The following table covers 12 crystals that contain arsenic. Their estimated Vickers hardness, mean nearest-neighbour distance and Poisson's ratio are not measured values but results of PET-OMAD-S calculations that I carried out with UPET 0.3.1.

| crystal | structure | estimated Vickers hardness (GPa) | mean nearest-neighbour distance (Å) | Poisson's ratio |
|---|---|---|---|---|
| Al3Ga3SbAs3P2 | Cm | 5.75 | 2.42 | 0.2608 |
| Al3Ga2As5 | R3m | 5.54 | 2.45 | 0.2648 |
| Al2SbAs | R3m | 4.72 | 2.52 | 0.2670 |
| Al3As2P | Imm2 | 5.66 | 2.40 | 0.2787 |
| Al4Ga3InAs2P6 | Cm | 5.80 | 2.38 | 0.2815 |
| Al2InSbAs2 | I-4m2 | 4.37 | 2.54 | 0.2816 |
| AlGa2In3As6 | C222 | 4.39 | 2.51 | 0.2872 |
| Ga2In2SbAs3 | Pmm2 | 3.98 | 2.54 | 0.2887 |
| AlGaIn2Sb3As | Cm | 3.45 | 2.61 | 0.2926 |
| In3BAs4 | P-43m | 4.85 | 2.33 | 0.2927 |
| Ga4SbAs2N | Pmm2 | 5.30 | 2.32 | 0.2987 |
| In6Sb2AsP3 | P3m1 | 3.41 | 2.61 | 0.3114 |

The table shows a general trend of lower estimated Vickers hardnesses in crystals with larger mean nearest-neighbour distances. The tendency does not hold for Al3Ga3SbAs3P2 and In3BAs4. The mean nearest-neighbour distance is 2.42 Å for Al3Ga3SbAs3P2 and 2.33 Å for In3BAs4, so it is larger for Al3Ga3SbAs3P2, whereas the estimated Vickers hardness of Al3Ga3SbAs3P2 (5.75 GPa) is higher than that of In3BAs4 (4.85 GPa). Al3As2P and Ga4SbAs2N form another exception. In my results the mean nearest-neighbour distance of Al3As2P is 2.40 Å and that of Ga4SbAs2N is 2.32 Å, making it the larger mean nearest-neighbour distance of the two. The estimated Vickers hardness of Al3As2P, however, is 5.66 GPa, which is higher than the 5.30 GPa found for Ga4SbAs2N.